For 11 crystals of four elements, the net spin moments per atom given below were obtained from LDA calculations performed with Quantum ESPRESSO 7.5. The crystal structures had previously been relaxed with PBE. Only the mean atomic mass is taken directly from the formula rather than from the calculations.

```
crystal              mean atomic mass (u)  net moment per atom (μB)
Li2VCrO4 (C2/m)                     22.60                      0.00
ZrTi2Cr2N5 (R3m)                    36.10                      0.00
Hf4VCN4 (R3m)                       83.29                      0.00
TaNbCo12Mo2 (P-6m2)                 73.31                      0.00
NbRuPb2O6 (P4/mcc)                  70.44                      0.06
VZnSO2 (P4/mmm)                     36.08                      0.08
YTiAl2O6 (P-3m1)                    28.67                      0.10
TiRu2GeO8 (Immm)                    37.55                      0.12
CaRu2PbO6 (I-42m)                   54.54                      0.23
Cs2NaCrF6 (Fm-3m)                   45.48                      0.30
HfTi2Cr2N5 (R3m)                    44.83                      0.41
```

Averaged over the 3 crystals that contain vanadium, the net spin moment per atom is 0.03 μB, and over the others 0.15 μB. No clear relation between the mean atomic mass and the net spin moment per atom is apparent in these data.